This table gives maximum atomic spin moment, maximum gap near the Fermi level and change in volume per atom for 9 point defects in crystals that contain selenium, all values calculated with r2SCAN+rVV10 in the unnamed plane-wave code.

| crystal | crystal structure | defect | max. spin moment of an atom (μB) | max. gap near the Fermi level (eV) | change in volume (%) |
|---|---|---|---|---|---|
| HgSe | P3_221 | Mn-doped, cell of 24 atoms | 4.4 | 0.77 | -1.70 |
| GeSe | Pnma | Mn-doped, cell of 32 atoms | 4.4 | 1.04 | -0.83 |
| MnGa2Se4 | I-4 | Ag-doped, cell of 35 atoms | 4.4 | 1.62 | -0.04 |
| MgMnCr4Se8 | F-43m | Cd-doped, cell of 28 atoms | 4.3 | 0.43 | 1.75 |
| InSe | P-6m2 | 6.25% Fe | 3.4 | 0.51 | -3.34 |
| MgSe | zinc blende | Pt-doped, cell of 54 atoms | 0.9 | 1.53 | -0.33 |
| ZnSe | wurtzite | Sn-doped, cell of 36 atoms | 0.4 | 0.31 | 1.53 |
| Al4SeC2S | I-4 | Sb-doped, cell of 64 atoms | 0.2 | 0.90 | 0.97 |
| Zn3Al2Se6 | R3 | Bi-doped, cell of 44 atoms | 0.2 | 1.64 | 1.53 |

Sn-doped ZnSe has the smallest maximum gap near the Fermi level (0.31 eV), and Bi-doped Zn3Al2Se6 the largest (1.64 eV). The maximum gap near the Fermi level of these crystals shows no clear dependence on their change in volume per atom.